The unnamed code was used with PBEsol to calculate the density of states near the Fermi level, work function, mean nearest-neighbour distance and surface energy of the 12 films with (010) faces tabulated below.

\begin{tabular}{lrrrrrr}
\hline
crystal & crystal structure & film & DOS within 0.2 eV of the Fermi level (states/eV per atom) & work function (eV) & mean nearest-neighbour distance (Å) & surface energy (J/m²) \\
\hline
HfTaNbC3(010) & Imm2 & 11.2 Å & 0.41 & 3.50 & 2.18 & 1.86 \\
TaMo3N4(010) & C2/m & 4.3 Å & 0.62 & 4.03 & 2.08 & 2.77 \\
ZrTaC2(010) & C2/m & 6.4 Å & 0.54 & 3.80 & 2.13 & 3.57 \\
Ni3Ag2Sn2(010) & Cm & 6.0 Å & 0.72 & 4.52 & 2.49 & 1.22 \\
Nb4As3P(010) & Cm & 3.4 Å & 1.03 & 4.97 & 2.47 & 2.08 \\
CoCuAg2(010) & C2/m & 8.0 Å & 0.83 & 4.32 & 2.50 & 1.31 \\
Fe6Co5Ni(010) & Cmmm & 11.9 Å & 0.86 & 4.94 & 2.39 & 2.64 \\
ZrHfTiN3(010) & Imm2 & 4.4 Å & 0.49 & 2.67 & 2.14 & 1.61 \\
NiSb2(010) & Pnnm & 12.5 Å & 0.53 & 4.56 & 2.49 & 0.97 \\
InSn(010) & C2/m & 8.4 Å & 0.58 & 4.03 & 3.21 & 0.50 \\
TaNbC2(010) & R-3m & 7.9 Å & 0.49 & 3.99 & 2.14 & 3.58 \\
Co4SiGe3(010) & Cm & 9.1 Å & 0.79 & 4.92 & 2.30 & 1.99 \\
\hline
\end{tabular}

As a rule, though not without exception, a larger work function is accompanied by a higher density of states near the Fermi level in this set. NiSb2(010) and TaMo3N4(010) go against this tendency. The work function of NiSb2(010) is larger (4.56 eV compared with 4.03 eV), but its density of states near the Fermi level, at 0.53 states/eV per atom, is lower than the 0.62 states/eV per atom of TaMo3N4(010). The mean density of states near the Fermi level is 0.48 states/eV per atom for the 3 crystals that contain carbon and 0.72 states/eV per atom for those that do not.